Table of outward shift of the neighbours, maximum shift of a host atom and defect formation energy for oxygen vacancies

The table holds calculated outward shift of the neighbours, maximum shift of a host atom and defect formation energy. It covers 9 oxygen vacancies. The calculations used PBE+D3(BJ) in CP2K 2026.2.

| crystal | crystal structure | defect | mean outward shift of neighbours (Å) | max. shift of a host atom (Å) | defect formation energy (eV) |
|---|---|---|---|---|---|
| Li2CdSiO4 | C2/m | O vacancy (5-fold site), −2.4% biaxial strain in the (001) plane, cell of 23 atoms | 0.07 | 0.792 | 5.3 |
| SiO2 | Pbcn | O vacancy, cell of 23 atoms | -0.05 | 0.089 | 2.5 |
| In2CdO4 | spinel | O vacancy, cell of 27 atoms | -0.09 | 0.332 | 3.6 |
| Si2GeSnO8 | Cmmm | O vacancy (next to 1 Ge and 2 Si), cell of 23 atoms | -0.16 | 0.760 | 4.1 |
| SiGe3O8 | C2 | O vacancy (site 3 of 4), cell of 23 atoms | -0.27 | 0.364 | 2.8 |
| SiGeO4 | C222_1 | O vacancy (site 2 of 2), cell of 23 atoms | -0.27 | 0.440 | 3.8 |
| RbKSn2O3 | R-3m | O vacancy, +1% biaxial strain in the (0001) plane, cell of 27 atoms | -0.32 | 0.317 | 3.7 |
| CuAuO | Cmme | O vacancy, cell of 23 atoms | -0.36 | 0.432 | 0.6 |
| LiHO | – | O vacancy, sheet, cell of 23 atoms | -1.08 | 1.080 | 4.1 |

There is no clear link between the outward shift of the neighbours and the maximum shift of a host atom in these data. The O vacancy in Li2CdSiO4 has the largest outward shift of the neighbours in the table, 0.07 Å. The O vacancy in LiHO has the smallest outward shift of the neighbours, -1.08 Å.

The defects have no charge, and the pure elements serve as the source and sink of atoms.